## Volume per atom, net spin moment per atom outside the frozen 4f shells and formation energy of crystals of space group P6_3/mmc

The volume per atom, net spin moment per atom outside the frozen 4f shells and formation energy listed here for 10 crystals of space group P6_3/mmc are calculated values. We obtained them with PBE in VASP 6.6.1. The mean atomic mass in the table is not a result of the calculations. It follows directly from the formula.

| crystal | mean atomic mass (u) | volume per atom (Å³) | net moment per atom, without frozen 4f (μB) | formation energy (eV/atom) |
|---|---|---|---|---|
| NdVGa3 | 80.9 | 19.5 | 0.00 | -0.41 |
| Er9MnW4 | 164.0 | 24.0 | 0.00 | 0.22 |
| Tb2TmCo7B2 | 76.7 | 13.0 | 0.27 | -0.35 |
| Sm9FeMo4 | 128.1 | 25.3 | 0.12 | 0.22 |
| TbMg2Co9 | 61.5 | 13.5 | 1.06 | -0.07 |
| Tb2Co3Si | 87.1 | 15.4 | 0.00 | -0.42 |
| NdNiP | 78.0 | 18.4 | 0.00 | -1.16 |
| Dy10Ga3Fe | 135.0 | 26.1 | 0.00 | -0.29 |
| PrHfCo5 | 87.7 | 14.8 | 0.64 | -0.13 |
| DyNi9Au2 | 90.4 | 13.2 | 0.29 | -0.13 |

If you separate the 4 crystals that contain cobalt from the others, their mean net spin moment per atom outside the frozen 4f shells is 0.49 μB, against 0.07 μB for the remainder. Across the table, a larger volume per atom tends to go with a smaller net spin moment per atom outside the frozen 4f shells. Compare Sm9FeMo4 with Tb2Co3Si. Although Sm9FeMo4 has the larger volume per atom (25.3 Å³, against 15.4 Å³), its net spin moment per atom outside the frozen 4f shells of 0.12 μB is larger than the 0.00 μB of Tb2Co3Si.